We calculate the formation energy, maximum zone-centre phonon frequency without LO shift and density of 6 crystals of space group Cm with r2SCAN+rVV10, running the unnamed code, and collect the results in this table.

```
crystal      formation energy (eV/atom)  max. phonon at Γ, no LO shift (cm⁻¹)  density (g/cm³)
Sc3BiTe2Se4                      -1.423                                274.61              5.6
MgSn3O4                          -1.550                                597.49              5.8
Ga3BiTe2Se4                      -0.430                                288.61              6.0
BiSb3Te2Se4                      -0.264                                187.67              6.4
W3Te5S                           -0.213                                362.64              9.1
W3Te5O                           -0.307                                502.34              9.2
```

Crystals with a higher formation energy mostly have a higher density as well. Sc3BiTe2Se4 and MgSn3O4 run against this tendency: Sc3BiTe2Se4 has the higher formation energy (-1.423 eV/atom against -1.550 eV/atom), yet its density is lower (5.6 g/cm³ against 5.8 g/cm³). The density ranges from 5.6 g/cm³ for Sc3BiTe2Se4 to 9.2 g/cm³ for W3Te5O.

Calculations of this kind cannot tell whether every crystal here can be made. Some of them exist only on paper.